**Results for crystals of space group P6/mmm that contain silicon: density and lattice parameter a**

The table below lists the density and lattice parameter a of 10 crystals of space group P6/mmm that contain silicon, as calculated with PBE in GPAW 26.7.0. The mean atomic mass is taken from the chemical formula and does not depend on the calculations.

```
crystal,mean atomic mass (u),density (g/cm³),a (Å)
LaOs3Si2,127.63,12.4,5.6167
BaZrIr6Si4,124.52,12.3,5.5946
CaZrIr6Si4,116.41,11.9,5.5013
LaLuRu6Si4,86.05,8.7,5.5873
CaZrPd6Si4,73.51,7.3,5.5252
LaCo3Si2,61.98,7.1,5.3571
LaPd2Si3,72.67,6.9,5.4116
LaFe3Si2,60.44,6.6,5.3184
Si2Sn,58.29,4.8,4.2371
BaSi2,64.50,4.2,4.1890
```

For most pairs of crystals in the table, the one whose density is higher also has the larger lattice parameter a. One exception is CaZrIr6Si4 compared with LaLuRu6Si4. Although the density of CaZrIr6Si4 is higher, at 11.9 g/cm³ against 8.7 g/cm³, its lattice parameter a of 5.5013 Å is smaller than the 5.5873 Å of LaLuRu6Si4. Among all entries, LaOs3Si2 shows the largest lattice parameter a and BaSi2 the smallest lattice parameter a, with values of 5.6167 Å and 4.1890 Å respectively.

Volumes calculated with PBE tend to come out slightly larger than measured ones, which makes the densities slightly too low.